The table lists band gap, formation energy and volume per atom for 10 crystals that contain lithium, calculated with LDA in SIESTA. Unlike the other columns, mean atomic mass needs no calculation beyond the formula.

| crystal | structure | band gap (eV) | formation energy (eV/atom) | volume per atom (Å³) | mean atomic mass (u) |
|---|---|---|---|---|---|
| NaLi5Br2Cl4 | C2/m | 5.36 | −2.0153 | 17.706 | 30 |
| LiS | P6_3/mmc | 0.82 | −1.1202 | 15.362 | 20 |
| Li5AlTeN2 | P4/mmm | 0.51 | −0.8126 | 14.636 | 24 |
| Li5GaTeN2 | P4/mmm | 0.46 | −0.6859 | 15.086 | 29 |
| LiAgS2 | Pnnm | 0.00 | −0.5486 | 17.156 | 45 |
| Li2Be2SiS | P4mm | 0.52 | −0.4534 | 13.029 | 15 |
| LiIn | Fd-3m | 0.00 | −0.3504 | 18.773 | 61 |
| Li2CdGe | Heusler | 0.00 | −0.3297 | 15.193 | 50 |
| LiSiPb | P6_3/mmc | 0.00 | 0.0612 | 20.452 | 81 |
| Li2C3 | C2/m | 0.00 | 0.3538 | 9.130 | 10 |

Where the formation energy is higher, the band gap is usually smaller. Compare Li2Be2SiS and Li5GaTeN2: the formation energy is higher for Li2Be2SiS (−0.4534 eV/atom, against −0.6859 eV/atom), but the band gap is larger (0.52 eV, against 0.46 eV).

Band gaps calculated with LDA usually fall below measured values.